This table reports the volume per atom and band gap of 7 crystals with the zinc-blende structure that contain selenium, calculated with r2SCAN+rVV10 using VASP.

```
crystal  volume per atom (Å³)  band gap (eV)
CdSe                   28.576            1.0
SnSe                   37.326            0.0
ZnSe                   22.497            1.9
BeSe                   17.135            3.1
MgSe                   25.963            3.3
PbSe                   39.401            0.7
HgSe                   29.241            0.0
```

Among these crystals, PbSe has the largest volume per atom, 39.401 Å³, and BeSe the smallest volume per atom, 17.135 Å³. In most cases, a larger band gap goes together with a smaller volume per atom.

Compared with HgSe, PbSe has a larger band gap (0.7 eV vs. 0.0 eV) and still a larger volume per atom (39.401 Å³ vs. 29.241 Å³), contrary to the trend. Along the series ZnSe 22.497 Å³, CdSe 28.576 Å³, HgSe 29.241 Å³, where one element moves down its group, the volume per atom increases at each step.